**Table of calculated change in volume per atom, density of states near the Fermi level and distance to the site's neighbours: point defects in crystals that contain thorium**

The table below lists the change in volume per atom, density of states near the Fermi level and distance to the site's neighbours of 14 point defects in crystals that contain thorium. All values were calculated with PBEsol in the unnamed code.

```
crystal    crystal structure                                                                defect  change in volume (%)  DOS within 0.4 eV of the Fermi level (states/eV per atom)  mean distance to neighbours (Å)
Th2Sn3Bi3               R-3m                                            Pb-doped, cell of 32 atoms                   0.4                                                      0.586                            3.414
ThAl2Au2              P4/nmm                                                                10% La                   0.3                                                      0.455                            3.372
ThSi2               I4_1/amd                                                                10% La                   0.4                                                      0.666                            3.152
ThCr2Si2              I4/mmm                                            Zr-doped, cell of 25 atoms                  -3.0                                                      0.809                            3.141
ThSi                    Pnma                                             Y-doped, cell of 32 atoms                  -0.6                                                      0.758                            3.045
ThGaIr                 P-62m                                            Ag-doped, cell of 27 atoms                   1.1                                                      0.603                            2.975
ThWB4                   Cmmm                                             Y-doped, cell of 24 atoms                  -1.5                                                      0.282                            2.867
ThSc3As4               Pm-3m                                            La-doped, cell of 32 atoms                   0.2                                                      0.265                            2.820
ThMnSe3                 Cmcm                                                               16.7% P                  -9.4                                                      0.491                            2.712
ThNi2            cubic Laves                                            Pt-doped, cell of 24 atoms                   1.6                                                      0.986                            2.614
ThPd2Si2              I4/mmm                                            Li-doped, cell of 25 atoms                  -0.2                                                      0.452                            2.490
ThCu2                 P6/mmm                                                              16.7% Co                  -0.7                                                      0.764                            2.470
ThNi2Ge2              I4/mmm  Ga-doped, +0.75% biaxial strain in the (001) plane, cell of 25 atoms                   0.0                                                      0.702                            2.413
ThCr2B6                 Immm                                                               8.33% F                   3.8                                                      0.451                            2.068
```

The density of states near the Fermi level ranges from 0.265 states/eV per atom for La-doped ThSc3As4 to 0.986 states/eV per atom for Pt-doped ThNi2. In this table, the density of states near the Fermi level and the distance to the site's neighbours show no clear relation to each other.